Values of mean nearest-neighbour distance, formation energy and density in crystals of space group Pm-3m

Here are 15 crystals of space group Pm-3m with their mean nearest-neighbour distance, formation energy and density. The values were calculated with r2SCAN, using the unnamed plane-wave code.

```
crystal   mean nearest-neighbour distance (Å)  formation energy (eV/atom)  density (g/cm³)
Lu3ZrTe4                                 2.99                       -1.08              8.7
Cd3PbTe4                                 3.10                       -0.40              7.4
Al8NiAg7                                 2.67                        0.00              6.8
Zr4AsN3                                  2.43                       -1.27              7.0
Ru4C                                     2.15                        0.42             11.0
Ca3ZnF8                                  2.26                       -3.77              3.7
Zr3HfCN3                                 2.30                       -1.74              8.6
Ni2AuSn                                  2.62                       -0.01             12.4
Sr3BiAs                                  3.17                       -1.08              4.5
CaPb3F8                                  2.45                       -2.97              6.9
VBe3O4                                   1.95                       -2.06              4.0
Yb4Se3S                                  2.88                       -2.30              8.3
HfIn3N4                                  2.34                       -0.27              9.4
Yb4SeS3                                  2.81                       -2.41              8.1
Pr3CdC                                   2.78                       -0.33              6.7
```

In this table the mean nearest-neighbour distance and the formation energy show no clear relation to each other.